## Results for crystals that contain silver: bulk modulus, shear modulus and minimum optical phonon frequency

The following table holds the bulk modulus, shear modulus and minimum optical phonon frequency of 15 crystals that contain silver. All values come from calculations with SevenNet-l3i5 in SevenNet.

```
crystal      structure  bulk modulus (GPa)  shear modulus (GPa)  min. optical phonon at Γ (cm⁻¹)
Cd2FeAgTe4          Cm               28.40                   10                               18
ZrCrAgTe4         P2/m               33.02                   11                               25
Mg2GaAgS4       Pmn2_1               55.86                   19                               40
NiCuAg2Sn4        C2/m               62.72                   16                               38
CuAgAu2Sn4        P2/m               67.37                   16                               31
Ta3AgO8           Pmmn               68.44                   19                               41
AlCo2Ag2Bi        P3m1               72.63                   14                               49
Al3CuAg           P3m1               84.52                   16                               78
Cu5AgSb2          Amm2               86.83                   17                               45
InCu2Ag             Pm               99.01                   19                               61
NiAg2Sn         Pmn2_1              104.38                   19                               60
LiTa2AgO6           R3              105.78                   55                               71
AlAgSb4O12        P2/m              125.38                   45                               13
Ni3Ag2AuSn2       Pmm2              126.94                   22                               59
GaCuAgPt          Pmmm              143.91                   30                               67
```

Crystals with a higher shear modulus mostly have a higher bulk modulus as well. A case that does not fit is the comparison of Mg2GaAgS4 (shear modulus 19 GPa, bulk modulus 55.86 GPa) with Al3CuAg (shear modulus 16 GPa, bulk modulus 84.52 GPa), where the higher shear modulus is accompanied by a lower bulk modulus.